Density, mean nearest-neighbour distance and maximum zone-centre phonon frequency without LO shift of crystals that contain tellurium

To get a feel for how such data can be read, we start from a table of 10 crystals that contain tellurium. Their density, mean nearest-neighbour distance and maximum zone-centre phonon frequency without LO shift were calculated with LDA in CP2K. Volumes from LDA tend to be slightly too small compared with measurements. As a result, the densities are usually a little too high.

| crystal | density (g/cm³) | mean nearest-neighbour distance (Å) | max. phonon at Γ, no LO shift (cm⁻¹) |
|---|---|---|---|
| ZnTeCl (Pmma) | 4.9 | 2.348 | 320.1 |
| Ga2Te2S (R3m) | 6.1 | 2.613 | 273.2 |
| Cd2TeS (P3m1) | 5.5 | 2.585 | 265.8 |
| TlCuTe2 (I-42d) | 7.2 | 2.624 | 192.6 |
| InTe (I4/mcm) | 6.7 | 2.983 | 187.9 |
| Hg3TeSe2 (P3m1) | 8.2 | 2.658 | 179.1 |
| GeBi2Te2Se2 (R-3m) | 7.9 | 2.889 | 167.2 |
| LaTe (rock salt) | 6.9 | 3.183 | 158.8 |
| In3Te4 (Fd-3m) | 6.1 | 2.869 | 152.3 |
| MgTe (rock salt) | 4.9 | 2.958 | 150.3 |

If we sort the table by maximum zone-centre phonon frequency without LO shift, ZnTeCl comes out on top with 320.1 cm⁻¹, and MgTe sits at the bottom with 150.3 cm⁻¹. The mean nearest-neighbour distance and the maximum zone-centre phonon frequency without LO shift generally move in opposite directions here: where the mean nearest-neighbour distance is larger, the maximum zone-centre phonon frequency without LO shift is usually lower. Not every pair follows the trend, however. InTe has a larger mean nearest-neighbour distance than In3Te4, with 2.983 Å compared with 2.869 Å, but its maximum zone-centre phonon frequency without LO shift of 187.9 cm⁻¹ is higher than the 152.3 cm⁻¹ of In3Te4. We see the same kind of exception when we compare LaTe with MgTe. The mean nearest-neighbour distance of LaTe is larger, 3.183 Å rather than 2.958 Å, but its maximum zone-centre phonon frequency without LO shift is higher, with 158.8 cm⁻¹ for LaTe and 150.3 cm⁻¹ for MgTe. Two crystals can be alike in one property and quite different in another. Ga2Te2S and TlCuTe2 have nearly the same mean nearest-neighbour distance, 2.613 Å and 2.624 Å, but their maximum zone-centre phonon frequency without LO shift differs clearly, at 273.2 cm⁻¹ and 192.6 cm⁻¹.